**Crystals of space group R32 that contain lead: formation energy, density and lattice parameter a**

Here we have 6 crystals of space group R32 that contain lead, and for each one the table lists the formation energy, density and lattice parameter a, which we calculated with PBE in Quantum ESPRESSO.

```
crystal    formation energy (eV/atom)  density (g/cm³)  a (Å)
SrAl2PbO6                       -2.25             6.68  5.375
BaAl2PbO6                       -2.14             7.02  5.460
Mg5Pb                           -0.02             3.79  5.612
Sc2PbB2O7                       -2.61             3.49  5.203
LaSn2PbO6                       -1.82             7.66  5.955
ZrAl2PbO6                       -2.51             6.89  5.349
```

Now compare formation energy with lattice parameter a: crystals with a higher formation energy mostly have a larger lattice parameter a too. If you compare Mg5Pb with LaSn2PbO6, it goes against the trend. Mg5Pb has the higher formation energy (-0.02 eV/atom against -1.82 eV/atom), and still its lattice parameter a (5.612 Å) is smaller than that of LaSn2PbO6 (5.955 Å). Whether all of these crystals can be made is a separate question that calculations of this kind do not answer, since some exist only on paper.